Listed in this table are 12 films that contain aluminium, together with their ionisation energy, electron affinity and band gap. All values were calculated with PBEsol+D3(BJ) using GPAW. All structures used here were first relaxed with r2SCAN.

| crystal | crystal structure | film | ionisation energy (eV) | electron affinity (eV) | band gap (eV) |
|---|---|---|---|---|---|
| Al3As2P(100) | I-4m2 | 6.0 Å | 5.322 | 5.0 | 0.316 |
| Al2GaAs2P(11-20) | P3m1 | 5.9 Å | 5.423 | 5.0 | 0.408 |
| Al2SbAs(11-20) | R3m | 10.5 Å | 5.019 | 4.5 | 0.533 |
| Al3GaIn2As3P3(010) | Cm | 12.1 Å | 5.251 | 4.1 | 1.121 |
| AlInSbP(11-20) | R3m | 8.5 Å | 5.007 | 3.9 | 1.128 |
| Al4GaP5(100) | Imm2 | 7.8 Å | 5.691 | 4.3 | 1.374 |
| Al2InP3(11-20) | P3m1 | 8.0 Å | 5.522 | 4.1 | 1.419 |
| AlIn2P3(010) | Cc | 10.5 Å | 5.344 | 3.9 | 1.438 |
| AlGaInN3(001) | P2_1 | 9.8 Å | 6.115 | 4.5 | 1.621 |
| AlGa2As2P(010) | Cm | 4.0 Å | 5.539 | 3.7 | 1.806 |
| AlN(10-10) | P6_3/mmc | 17.2 Å | 4.603 | 2.7 | 1.892 |
| AlBN2(11-20) | P3m1 | 4.3 Å | 5.007 | 3.1 | 1.916 |

In general, a larger electron affinity is accompanied by a smaller band gap, though the relation is not strict. An exception is found in AlGaInN3(001) and AlInSbP(11-20). The electron affinity of AlGaInN3(001) is larger (4.5 eV against 3.9 eV), but its band gap, at 1.621 eV, is larger than that of AlInSbP(11-20), at 1.128 eV.